# Calculated elastic constant C11, elastic constant C13 and density for crystals that contain gold

The table lists elastic constant C11, elastic constant C13 and density for 11 crystals that contain gold. All values were calculated at the PET-OMat-S level with UPET.

```json
[
  {"crystal": "Cu2Au2SnSb", "structure": "I4mm", "C11 (GPa)": 115.36, "C13 (GPa)": 77.20, "density (g/cm³)": 11.149},
  {"crystal": "AgAuI2", "structure": "R3m", "C11 (GPa)": 43.19, "C13 (GPa)": 22.63, "density (g/cm³)": 6.535},
  {"crystal": "Li4CuAuSb2", "structure": "R3m", "C11 (GPa)": 98.00, "C13 (GPa)": 24.69, "density (g/cm³)": 6.506},
  {"crystal": "Nd2GaAu2Bi", "structure": "P-6m2", "C11 (GPa)": 135.67, "C13 (GPa)": 43.58, "density (g/cm³)": 10.591},
  {"crystal": "CuAuAs", "structure": "P4/nmm", "C11 (GPa)": 109.90, "C13 (GPa)": 96.49, "density (g/cm³)": 10.770},
  {"crystal": "MgAuPd2", "structure": "P4_2/mmc", "C11 (GPa)": 118.39, "C13 (GPa)": 115.38, "density (g/cm³)": 11.041},
  {"crystal": "KEuAu2As2", "structure": "P-3m1", "C11 (GPa)": 103.07, "C13 (GPa)": 16.59, "density (g/cm³)": 7.757},
  {"crystal": "GaAuSe2", "structure": "P-3m1", "C11 (GPa)": 64.50, "C13 (GPa)": 61.37, "density (g/cm³)": 8.362},
  {"crystal": "MnBe3Au3Hg", "structure": "R3", "C11 (GPa)": 121.57, "C13 (GPa)": 81.72, "density (g/cm³)": 12.383},
  {"crystal": "In2Ni2Au", "structure": "P3m1", "C11 (GPa)": 146.22, "C13 (GPa)": 64.73, "density (g/cm³)": 10.367},
  {"crystal": "AuIrSe2", "structure": "R-3m", "C11 (GPa)": 126.60, "C13 (GPa)": 70.64, "density (g/cm³)": 9.883}
]
```

- Density and elastic constant C13 tend to rise together across the table.
- The tendency does not hold for Cu2Au2SnSb compared with CuAuAs. Although Cu2Au2SnSb has the higher density (11.149 g/cm³, against 10.770 g/cm³ for CuAuAs), its elastic constant C13 of 77.20 GPa is lower than the 96.49 GPa of CuAuAs.
- Nd2GaAu2Bi and CuAuAs have nearly the same density (10.591 g/cm³ and 10.770 g/cm³) but clearly different elastic constant C13 (43.58 GPa and 96.49 GPa).
- Density ranges from 6.506 g/cm³ for Li4CuAuSb2 to 12.383 g/cm³ for MnBe3Au3Hg.